Calculated degree of spin polarisation near the Fermi level and density of states near the Fermi level of crystals of four elements

The table lists the degree of spin polarisation near the Fermi level and density of states near the Fermi level of 13 crystals of four elements, calculated with revPBE in FLEUR MaX-R8.1. The crystal structures were relaxed beforehand with a different method, PBEsol. The column for mean atomic mass follows directly from each formula and involves no calculation of the crystal.

```
crystal     structure  degree of spin polarisation (%)  mean atomic mass (u)  DOS within 0.2 eV of the Fermi level (states/eV per atom)
MnCoNi5Os        Pmm2                             3.01                  74.7                                                        1.2
FeCoPdIr         Pmmm                             0.53                 103.4                                                        1.1
Ti4MoAs4C        P3m1                             1.19                  59.9                                                        0.9
FeCoCuPd         Pmmm                            63.92                  71.2                                                        0.8
MnFeCoNi5        Pmm2                            14.28                  57.9                                                        0.7
NbMnSi2Pb2       C2/m                            23.11                 103.1                                                        0.6
TaMnSi2Pb2       C2/m                            26.15                 117.7                                                        0.6
MnAlFePt        F-43m                            86.03                  83.2                                                        0.6
CrCdTeS          P3m1                             2.77                  81.0                                                        0.5
Sr2RuSnO6        I4/m                            99.96                  49.1                                                        0.5
Sr2NbRuO6        I4/m                            83.61                  46.5                                                        0.3
Sr2ZrRuO6      P4/mmm                            29.96                  46.4                                                        0.3
La2MnAlO6        C2/m                           100.00                  45.6                                                        0.1
```

The degree of spin polarisation near the Fermi level is highest for La2MnAlO6, at 100.00 %, and lowest for FeCoPdIr, at 0.53 %. Crystals with a higher density of states near the Fermi level mostly have a lower degree of spin polarisation near the Fermi level. The tendency does not hold for FeCoCuPd and CrCdTeS. Although FeCoCuPd has the higher density of states near the Fermi level, 0.8 states/eV per atom against 0.5 states/eV per atom, its degree of spin polarisation near the Fermi level of 63.92 % is higher than the 2.77 % of CrCdTeS.